## Maximum atomic spin moment and maximum gap near the Fermi level calculated for point defects in crystals that contain strontium

The table contains 7 point defects in crystals that contain strontium together with their maximum atomic spin moment and maximum gap near the Fermi level, which were calculated with PBE in CP2K. For the geometry, structures that had previously been relaxed with PBEsol were used.

| crystal | crystal structure | defect | max. spin moment of an atom (μB) | max. gap near the Fermi level (eV) |
|---|---|---|---|---|
| Ba5SrO6 | C2/m | O vacancy (next to 4 Ba and 2 Sr), cell of 23 atoms | 0.0 | 2.0 |
| Sr2ZrTiO6 | I4/m | Sr vacancy, cell of 29 atoms | 0.2 | 2.6 |
| Sr2TiO4 | I4/mmm | Bi-doped, cell of 35 atoms | 0.4 | 1.5 |
| Sr4Sb2O | I4/mmm | 5% Bi | 0.5 | 0.7 |
| Sr2NCl | R-3m | Sr vacancy, +1% biaxial strain in the (0001) plane, cell of 27 atoms | 0.7 | 1.9 |
| SrTiO3 | cubic perovskite | N-doped, cell of 40 atoms | 0.7 | 1.2 |
| Sr2MnO4 | I4/mmm | O interstitial, cell of 29 atoms | 2.6 | 0.5 |

- Of all the crystals in the table, the Sr vacancy in Sr2ZrTiO6 had the largest maximum gap near the Fermi level (2.6 eV), and the O interstitial in Sr2MnO4 had the smallest maximum gap near the Fermi level (0.5 eV).
- Crystals with a larger maximum gap near the Fermi level tended to have a smaller maximum atomic spin moment.
- This did not hold for the Sr vacancy in Sr2NCl and Sr4Sb2O with 5% Bi. The maximum gap near the Fermi level of the Sr vacancy in Sr2NCl was larger, 1.9 eV against 0.7 eV, yet its maximum atomic spin moment was larger, 0.7 μB against 0.5 μB.